For 12 crystals of space group P2_1/m, the mean nearest-neighbour distance, band gap and formation energy were calculated in the unnamed code at the rVV10 level and are listed below. The column for mean atomic mass follows from each formula and is not an output of the calculations.

```
crystal   mean nearest-neighbour distance (Å)  band gap (eV)  formation energy (eV/atom)  mean atomic mass (u)
PbH9C3Cl                                1.295            3.3                       -0.17                  20.6
CrMoO6                                  1.716            1.4                       -1.89                  30.5
MoO3                                    1.777            1.9                       -2.09                  36.0
MoTeO6                                  1.846            0.0                       -1.32                  39.9
AgCSN                                   1.615            1.9                        0.18                  41.5
ZnSnO2                                  2.051            1.3                       -1.33                  54.0
Ge2TeS                                  2.585            0.3                       -0.23                  76.2
GeSnSe2                                 2.684            0.6                       -0.36                  87.3
ReWTeS3                                 2.474            0.0                       -0.44                  99.0
GePbSe2                                 2.855            0.3                       -0.39                 109.4
ZrMoTe4                                 2.845            0.0                       -0.45                 116.3
WMoTe4                                  2.786            0.0                       -0.09                 131.7
```

Where mean atomic mass is higher, mean nearest-neighbour distance is usually larger too. Compare AgCSN with MoO3. The mean atomic mass of AgCSN is higher (41.5 u against 36.0 u), yet its mean nearest-neighbour distance (1.615 Å) is smaller than that of MoO3 (1.777 Å). The same break in the pattern appears for WMoTe4 and GePbSe2. WMoTe4's mean atomic mass is higher, at 131.7 u against 109.4 u, whereas WMoTe4's mean nearest-neighbour distance is smaller, at 2.786 Å against 2.855 Å. Of all entries, GePbSe2 has the largest mean nearest-neighbour distance at 2.855 Å, while PbH9C3Cl has the smallest at 1.295 Å.